## Table of Poisson's ratio, shear modulus, mean nearest-neighbour distance and transverse speed of sound for crystals that contain palladium

The Poisson's ratio, shear modulus, mean nearest-neighbour distance and transverse speed of sound in this table come from MACE-MPA-0 calculations in MACE and cover 9 crystals that contain palladium.

| crystal | Poisson's ratio | shear modulus (GPa) | mean nearest-neighbour distance (Å) | transverse speed of sound (km/s) |
|---|---|---|---|---|
| Ti2AgPd (Pmm2) | 0.41 | 24.0 | 2.7718 | 1.7 |
| CoPd5C2 (C2) | 0.39 | 33.7 | 2.0005 | 1.8 |
| AuPd (P4/mmm) | 0.38 | 37.5 | 2.8455 | 1.6 |
| In3Ag2Au3Pd4 (Imm2) | 0.38 | 29.4 | 2.8641 | 1.5 |
| Cd3Pd (Cu3Au type) | 0.36 | 23.2 | 3.0110 | 1.6 |
| Ni5Pd3B4 (Cm) | 0.35 | 61.6 | 2.0718 | 2.7 |
| PdPtSi4 (Fdd2) | 0.34 | 54.8 | 2.4005 | 2.8 |
| Nb3Pd4WSi4 (Pm) | 0.34 | 79.8 | 2.4779 | 2.9 |
| ScPdSb (half-Heusler) | 0.34 | 35.2 | 2.7574 | 2.2 |

Where the transverse speed of sound is higher, the mean nearest-neighbour distance is usually smaller. One case against the trend: for Nb3Pd4WSi4 the transverse speed of sound is 2.9 km/s and the mean nearest-neighbour distance is 2.4779 Å, for CoPd5C2 the transverse speed of sound is 1.8 km/s and the mean nearest-neighbour distance is 2.0005 Å. The higher transverse speed of sound here comes with the larger mean nearest-neighbour distance.